The maximum atomic spin moment, maximum shift of a host atom and density of states near the Fermi level of 7 point defects in crystals that contain nickel are given in the table below. None of these values is measured: each was calculated with PBEsol in VASP.

```
crystal,crystal structure,defect,max. spin moment of an atom (μB),max. shift of a host atom (Å),DOS within 0.4 eV of the Fermi level (states/eV per atom)
Co2NiPt,P4/mmm,"C interstitial, cell of 33 atoms",1.754,0.08,1.2
Li2FeNiO4,I-4m2,"Ni-on-Fe antisite, cell of 32 atoms",2.806,0.04,0.5
Al2CoNi,Pmma,"Co-on-Ni antisite, cell of 32 atoms",0.007,0.02,0.6
MnNiSb,half-Heusler,"Sb interstitial, cell of 25 atoms",3.635,2.39,0.5
Ni2Pd,P-3m1,"Pd vacancy, cell of 26 atoms",0.784,0.06,1.5
MnNi2Si,Heusler,"Mn-on-Si antisite, cell of 32 atoms",3.462,0.05,0.7
MnFeNi,P3m1,"Mn-on-Fe antisite, cell of 27 atoms",0.217,0.01,1.4
```

Of the crystals in the table, the Sb interstitial in MnNiSb has the largest maximum atomic spin moment (3.635 μB) and the Co-on-Ni antisite in Al2CoNi has the smallest maximum atomic spin moment (0.007 μB). In most cases a larger maximum shift of a host atom goes with a larger maximum atomic spin moment. One exception concerns the C interstitial in Co2NiPt and the Mn-on-Si antisite in MnNi2Si. The maximum shift of a host atom is larger for the C interstitial in Co2NiPt (0.08 Å) than for the Mn-on-Si antisite in MnNi2Si (0.05 Å), while the maximum atomic spin moment of the C interstitial in Co2NiPt, at 1.754 μB, is smaller than that of the Mn-on-Si antisite in MnNi2Si, at 3.462 μB. Another case that does not fit is the Pd vacancy in Ni2Pd against the Ni-on-Fe antisite in Li2FeNiO4. Although the Pd vacancy in Ni2Pd has the larger maximum shift of a host atom, at 0.06 Å rather than 0.04 Å, its maximum atomic spin moment of 0.784 μB is smaller than the 2.806 μB calculated for the Ni-on-Fe antisite in Li2FeNiO4.